This page collects the lattice parameter a and c/a ratio of 8 crystals with the rutile structure, as calculated with PBEsol in the unnamed plane-wave code. The mean atomic mass was worked out from the formula of each crystal, not from the calculations.

| crystal | a (Å) | c/a | mean atomic mass (u) |
|---|---|---|---|
| PbO2 | 5.00 | 0.684 | 79.7 |
| HfO2 | 4.83 | 0.665 | 70.2 |
| CuF2 | 4.66 | 0.664 | 33.8 |
| MgF2 | 4.64 | 0.660 | 20.8 |
| SnS2 | 6.07 | 0.624 | 60.9 |
| SnSe2 | 6.42 | 0.623 | 92.2 |
| BeF2 | 4.23 | 0.601 | 15.7 |
| WSe2 | 6.15 | 0.538 | 113.9 |

On the whole, crystals with a larger lattice parameter a also have a higher mean atomic mass, though the trend is not strict. One exception is SnS2 against PbO2: SnS2 has the larger lattice parameter a (6.07 Å against 5.00 Å), yet its mean atomic mass is lower, at 60.9 u compared with 79.7 u. The lattice parameter a ranges from 4.23 Å for BeF2 up to 6.42 Å for SnSe2.